I used Quantum ESPRESSO with PBE to calculate the lattice parameter b, density of states near the Fermi level, lattice parameter a and density of 11 crystals of space group Pm that contain silicon, and the table lists the results.

| crystal | b (Å) | DOS within 0.2 eV of the Fermi level (states/eV per atom) | a (Å) | density (g/cm³) |
|---|---|---|---|---|
| ZrTi3Si4 | 3.687 | 0.32 | 5.099 | 4.595 |
| CoNi3Si2Ge2 | 3.319 | 0.30 | 5.303 | 7.064 |
| Ni3PtSi4 | 3.434 | 0.30 | 5.278 | 7.705 |
| HfTi3Si2Ge2 | 3.735 | 0.30 | 5.147 | 6.721 |
| NiPt3Si3Ge | 3.589 | 0.29 | 5.542 | 11.090 |
| CoNi3Si3Ge | 3.277 | 0.29 | 5.262 | 6.534 |
| CoPd2PtSi4 | 3.449 | 0.27 | 5.513 | 8.420 |
| Ni3RuSi3Ge | 3.109 | 0.26 | 5.482 | 6.947 |
| NiPt2IrSi4 | 3.528 | 0.25 | 5.440 | 10.879 |
| PdPt2IrSi4 | 3.585 | 0.25 | 5.558 | 11.064 |
| Pt3IrSi4 | 3.606 | 0.24 | 5.550 | 12.268 |

Crystals with a larger lattice parameter a mostly have a lower density of states near the Fermi level. The tendency does not hold for NiPt3Si3Ge and NiPt2IrSi4. The lattice parameter a is 5.542 Å for NiPt3Si3Ge and 5.440 Å for NiPt2IrSi4, so it is larger for NiPt3Si3Ge, whereas the density of states near the Fermi level of NiPt3Si3Ge (0.29 states/eV per atom) is higher than that of NiPt2IrSi4 (0.25 states/eV per atom). The 3 crystals that contain iridium have a mean density of states near the Fermi level of 0.25 states/eV per atom, and the others one of 0.29 states/eV per atom.